**Density, volume per atom and density of states near the Fermi level of crystals that contain phosphorus**

The table lists the density, volume per atom and density of states near the Fermi level of 10 crystals that contain phosphorus, calculated with PBEsol in the unnamed code. We take the mean atomic mass from the formula. It is not a calculation result.

```
crystal              density (g/cm³)  mean atomic mass (u)  volume per atom (Å³)  DOS within 0.2 eV of the Fermi level (states/eV per atom)
CaPt2P2 (I4/mmm)                9.83                 98.44                16.633                                                        0.4
Cs2AgPBr6 (P4/mmm)              4.83                 88.41                30.388                                                        0.1
SrPdP (P6_3/mmc)                5.81                 75.00                21.431                                                        0.6
ZrZn4As2P2 (P4/mmm)             5.42                 62.73                19.202                                                        0.2
GaNi5P (P4/mmm)                 8.37                 56.31                11.169                                                        0.2
Ni3P (P6_3/mmc)                 8.37                 51.76                10.271                                                        0.8
Ni8PC (P4/mmm)                  7.35                 51.25                11.584                                                        1.4
Co2P (antifluorite)             7.47                 49.61                11.023                                                        0.5
MnP (Pnma)                      6.23                 42.96                11.443                                                        0.6
SbPO4 (Cmmm)                    5.54                 36.12                10.818                                                        0.1
```

The volume per atom ranges from 10.271 Å³ for Ni3P up to 30.388 Å³ for Cs2AgPBr6. A larger volume per atom usually goes with a higher mean atomic mass in this set. MnP and Ni3P go the other way. MnP has the larger volume per atom, 11.443 Å³ against 10.271 Å³, and still its mean atomic mass is lower, 42.96 u against 51.76 u.